I used VASP 6.6.1 with PBE to calculate the volume per atom and density of 8 crystals of space group Pm-3m that contain copper. The table collects the results. I did not calculate the mean atomic mass. It follows directly from the formula of each crystal.

```
crystal   volume per atom (Å³)  density (g/cm³)  mean atomic mass (u)
CsCu6                     27.2            4.481                 73.46
Sr3CuOs                   35.1            4.886                103.33
Cu6Mo                     23.6            4.799                 68.18
Sc3Cu2                    23.8            3.663                 52.39
Cu3Sn2                    22.9            6.213                 85.61
Be3CuTe                   14.9            4.850                 43.64
Cu3As3Te                  19.5            6.612                 77.57
Cu4Sn                     22.2            5.573                 74.58
```

Where the density is higher, the mean atomic mass tends to be higher too. The tendency does not hold for Be3CuTe and CsCu6. The density of Be3CuTe is higher (4.850 g/cm³ against 4.481 g/cm³), but its mean atomic mass (43.64 u) is lower than that of CsCu6 (73.46 u). The volume per atom explains the result. For CsCu6 it is 27.2 Å³, for Be3CuTe only 14.9 Å³, and this outweighs the heavier atoms of CsCu6, so CsCu6 is the less dense of the two. The crystals Cu6Mo and Be3CuTe have nearly the same density (4.799 g/cm³ and 4.850 g/cm³), but their mean atomic mass differs clearly: 68.18 u against 43.64 u. Of the crystals listed, Cu3As3Te has the highest density (6.612 g/cm³) and Sc3Cu2 the lowest density (3.663 g/cm³). Volumes from PBE are usually slightly larger than measured ones, which makes the densities slightly too low.